For 20 crystals of the CsCl type, the volume per atom and density were obtained from r2SCAN calculations carried out in VASP 6.6.1, and the results are compiled below. The mean atomic mass column is determined by the formula of each crystal, not by the calculations.

| crystal | volume per atom (Å³) | mean atomic mass (u) | density (g/cm³) |
|---|---|---|---|
| CsBr | 40.57 | 106.41 | 4.4 |
| RbBr | 35.22 | 82.69 | 3.9 |
| CsC | 32.65 | 72.46 | 3.7 |
| LaTl | 31.46 | 171.64 | 9.1 |
| KBr | 31.44 | 59.50 | 3.1 |
| SnTe | 28.49 | 123.16 | 7.2 |
| CsH | 27.84 | 66.96 | 4.0 |
| KCl | 26.82 | 37.27 | 2.3 |
| PbSe | 26.75 | 143.09 | 8.9 |
| GdZn | 23.03 | 111.31 | 8.0 |
| InAs | 22.16 | 94.87 | 7.1 |
| NiCl | 14.20 | 47.07 | 5.5 |
| AlRu | 13.30 | 64.03 | 8.0 |
| YN | 13.25 | 51.46 | 6.4 |
| AlRh | 13.20 | 64.95 | 8.2 |
| VSi | 12.90 | 39.51 | 5.1 |
| CaO | 12.33 | 28.04 | 3.8 |
| AlFe | 11.48 | 41.41 | 6.0 |
| BePd | 11.16 | 57.72 | 8.6 |
| CrN | 10.33 | 33.00 | 5.3 |

The volumes per atom range from 10.33 Å³ for CrN to 40.57 Å³ for CsBr. Crystals with a higher mean atomic mass tend to show a larger volume per atom as well.

This tendency is not followed by AlRh and KCl. Although the mean atomic mass of AlRh is higher (64.95 u against 37.27 u), its volume per atom of 13.20 Å³ is smaller than the 26.82 Å³ of KCl. For the series KBr 31.44 Å³, RbBr 35.22 Å³, CsBr 40.57 Å³, obtained by moving one element down its group, each step is accompanied by an increase in volume per atom. For the 3 crystals that contain bromine, the volume per atom averages 35.74 Å³, against 19.49 Å³ for all other entries.